# Formation energy and mean nearest-neighbour distance across crystals that contain tin

This page lists the formation energy and mean nearest-neighbour distance of 14 crystals that contain tin. I calculated all values with LDA in SIESTA.

```
crystal       structure  formation energy (eV/atom)  mean nearest-neighbour distance (Å)
ZnSn3          P6_3/mmc                        0.15                                3.127
Sn5Se3S2           R-3m                       -0.56                                2.922
Ge2Sn5Pb3           R3m                        0.19                                2.767
PtSn2Te3SeS2       P3m1                       -0.28                                2.721
Sn2Se3S              Cm                       -0.42                                2.667
PtSn3Se8           C2/m                       -0.37                                2.650
Ge5Sn2Pb           P3m1                        0.11                                2.534
Ge7Sn              Amm2                        0.12                                2.478
Si2Sn          I4_1/amd                        0.13                                2.449
WMoSn2S8           Pmm2                       -0.57                                2.416
Hf4Ge3Sn2C3        P3m1                        0.31                                2.327
Sr2SnPbO6          Pmm2                       -2.32                                2.147
BaZr2SnO6          Pmm2                       -3.40                                2.146
SiSnC2             Pmm2                        0.74                                1.837
```

In this set, mean nearest-neighbour distance and formation energy do not seem to be related in any clear way. The highest formation energy in the table belongs to SiSnC2 (0.74 eV/atom), the lowest to BaZr2SnO6 (-3.40 eV/atom).